Calculated minimum direct gap, mean nearest-neighbour distance and density for crystals that contain calcium

I calculated the minimum direct gap, mean nearest-neighbour distance and density for 9 crystals that contain calcium with mBEEF, using VASP 6.6.1, and put the results in the table below. The mean atomic mass doesn't come out of the calculations at all. It is fixed by the formula.

```
crystal,structure,mean atomic mass (u),minimum direct gap (eV),mean nearest-neighbour distance (Å),density (g/cm³)
Ca2AuN,R3m,73,0.9,2.628,5.79
CaWS4,I4_1/a,59,1.4,2.318,3.84
Ca2NiPtO6,P-3m1,43,1.5,2.007,5.77
CaAl2Te4,P-42m,86,2.0,2.702,3.81
CaSiAsP,I2_12_12_1,44,2.1,2.428,3.12
SrCa2As2,P-3m1,64,2.5,3.006,3.39
Ca2SeS,P-4m2,48,3.9,2.785,2.33
Ca2GeO4,I4/mmm,31,4.4,1.999,4.34
Ca4ClF7,Pm,27,6.8,2.329,2.83
```

Of all the crystals listed, SrCa2As2 has the largest mean nearest-neighbour distance and Ca2GeO4 the smallest mean nearest-neighbour distance: 3.006 Å and 1.999 Å, respectively. There is a general tendency for the mean atomic mass to be higher where the mean nearest-neighbour distance is larger, with some exceptions. CaSiAsP and CaWS4 go against it. The mean nearest-neighbour distance of CaSiAsP is larger than that of CaWS4 (2.428 Å and 2.318 Å), but the mean atomic mass of CaSiAsP is lower: 44 u compared with 59 u.